Calculated product of resistivity and mean free path, Fermi velocity and basal-plane Drude plasma energy of crystals that contain germanium

Listed here are 9 crystals that contain germanium with their product of resistivity and mean free path, Fermi velocity and basal-plane Drude plasma energy, calculated with PBE in GPAW.

```
crystal  structure  resistivity × mean free path (×10⁻¹⁶ Ω m²)  mean Fermi velocity (×10⁵ m/s)  basal-plane Drude plasma energy (eV)
TiTaGe2       R-3m                                       13.52                             4.0                                 4.245
TiTaGe2     P4/mmm                                        7.84                             4.0                                 6.374
TaNbGe2       R-3m                                       11.24                             4.5                                 4.925
HfNbGe2       R-3m                                       15.23                             3.9                                 3.999
ZrTaGe2       R-3m                                       15.12                             4.4                                 4.105
TaWGe         P3m1                                       13.67                             4.5                                 4.391
ZrWGe         P3m1                                       17.65                             3.6                                 3.781
ZrWGe2       P-6m2                                       10.65                             3.6                                 4.319
TiMoGe         R3m                                       10.19                             3.0                                 4.483
```

The product of resistivity and mean free path tends to fall as the basal-plane Drude plasma energy rises. An exception is TaNbGe2. Its basal-plane Drude plasma energy is higher than that of ZrWGe2 (4.925 eV against 4.319 eV), but its product of resistivity and mean free path is larger: 11.24 ×10⁻¹⁶ Ω m² against 10.65 ×10⁻¹⁶ Ω m². Averaged over the 3 crystals that contain titanium, the product of resistivity and mean free path is 10.52 ×10⁻¹⁶ Ω m². The other crystals average 13.93 ×10⁻¹⁶ Ω m².